Listed below are 8 crystals of space group P4/mmm that contain nitrogen with their Fermi velocity and lattice parameter a, as obtained from MS2 calculations in VASP 6.6.1.

```
crystal  mean Fermi velocity (×10⁵ m/s)  a (Å)
HfVCN                               4.5   3.13
HfMoCN                              5.2   3.18
ZrCrN2                              6.0   3.12
HfWCN                               6.4   3.18
ZrTiN2                              7.5   3.13
Zr2SN                               8.0   3.48
Hf2SN                               8.5   3.41
ZrHfCN                              8.9   3.25
```

At the upper end of the range of lattice parameter a lies Zr2SN with 3.48 Å. At the lower end lies ZrCrN2 with 3.12 Å. For most crystals in the table, a higher Fermi velocity is accompanied by a larger lattice parameter a. An exception to this tendency is ZrTiN2: its Fermi velocity is higher than that of HfMoCN (7.5 ×10⁵ m/s against 5.2 ×10⁵ m/s), yet its lattice parameter a is smaller (3.13 Å against 3.18 Å). Another exception is given by ZrHfCN and Zr2SN. Although the Fermi velocity of ZrHfCN is higher than that of Zr2SN (8.9 ×10⁵ m/s against 8.0 ×10⁵ m/s), the lattice parameter a of ZrHfCN is smaller (3.25 Å against 3.48 Å).